**The maximum atomic spin moment, change in volume per atom, substitution energy and distance to the site's neighbours of point defects in crystals that contain selenium**

The table below lists the maximum atomic spin moment, change in volume per atom, substitution energy and distance to the site's neighbours of 11 point defects in crystals that contain selenium, all calculated with r2SCAN in the unnamed plane-wave code.

```
crystal      crystal structure                      defect  max. spin moment of an atom (μB)  change in volume (%)  substitution energy (eV)  mean distance to neighbours (Å)
MgSe                 rock salt  Bi-doped, cell of 54 atoms                               0.3                  1.50                     4.247                            2.882
CdSe                  wurtzite  Sn-doped, cell of 36 atoms                               0.5                  1.45                     3.702                            2.804
Zn5Se2S3                 I-4m2  Bi-doped, cell of 50 atoms                               0.2                  2.34                     3.559                            2.760
BeSe               zinc blende  Au-doped, cell of 54 atoms                               0.2                  1.71                     3.335                            2.500
Sr5TeSe4                  I4/m  As-doped, cell of 40 atoms                               0.6                  0.31                     3.069                            3.202
Mg2CdSe3                    Cc   P-doped, cell of 36 atoms                               0.5                 -0.27                     2.976                            2.557
ThSeO                   P4/nmm  As-doped, cell of 24 atoms                               0.4                  0.44                     2.625                            3.260
SrGa2Te2Se2               Cccm  Sb-doped, cell of 28 atoms                               0.3                  1.01                     2.247                            2.625
In2SeS2                 I4_1md   P-doped, cell of 40 atoms                               0.5                  0.96                     2.223                            2.534
InCuSe2                  I-42d  Rh-doped, cell of 32 atoms                               1.3                  0.90                     1.530                            2.472
Bi2SeO2                 I4/mmm  Fe-doped, cell of 25 atoms                               3.8                 -1.90                     0.699                            1.976
```

Broadly, where the substitution energy is higher, the change in volume per atom is larger too. As-doped Sr5TeSe4 and Sb-doped SrGa2Te2Se2 run against this pattern. As-doped Sr5TeSe4 has the higher substitution energy (3.069 eV vs. 2.247 eV), and still its change in volume per atom, 0.31 %, is smaller than the 1.01 % found for Sb-doped SrGa2Te2Se2. The defects considered here are neutral. Their energies are given for atoms exchanged with the pure elements.